The table below gives formation energy and bulk modulus for 10 crystals of three elements, calculated with rev-vdW-DF2 using VASP 6.6.1. Keep in mind that the mean atomic mass is fixed by the formula alone and is not a calculated result.

| crystal | formation energy (eV/atom) | mean atomic mass (u) | bulk modulus (GPa) |
|---|---|---|---|
| PbTiO3 (P4mm) | −2.549 | 61 | 81 |
| La2GeI2 (R-3m) | −1.489 | 121 | 24 |
| GePbO2 (P4mm) | −1.226 | 78 | 42 |
| Al5BN6 (P-62m) | −1.030 | 19 | 103 |
| CdPb2I6 (P3m1) | −0.905 | 143 | 15 |
| Al2TeSe (P3m1) | −0.526 | 65 | 27 |
| GaInTe2 (P-6m2) | −0.292 | 110 | 23 |
| Sb4TeSe5 (Cm) | −0.254 | 101 | 36 |
| AgAuS2 (C2/m) | −0.129 | 92 | 40 |
| Sb2Te2Se3 (C2/m) | −0.047 | 105 | 16 |

The mean atomic mass and the bulk modulus mostly move in opposite directions: a higher mean atomic mass usually comes with a lower bulk modulus. Compare La2GeI2 with Sb2Te2Se3. Although La2GeI2 has the higher mean atomic mass (121 u, against 105 u), its bulk modulus of 24 GPa is higher than the 16 GPa of Sb2Te2Se3. The same happens for AgAuS2 and Al2TeSe. Although AgAuS2 has a higher mean atomic mass (92 u, against 65 u for Al2TeSe), its bulk modulus is higher, at 40 GPa compared with 27 GPa.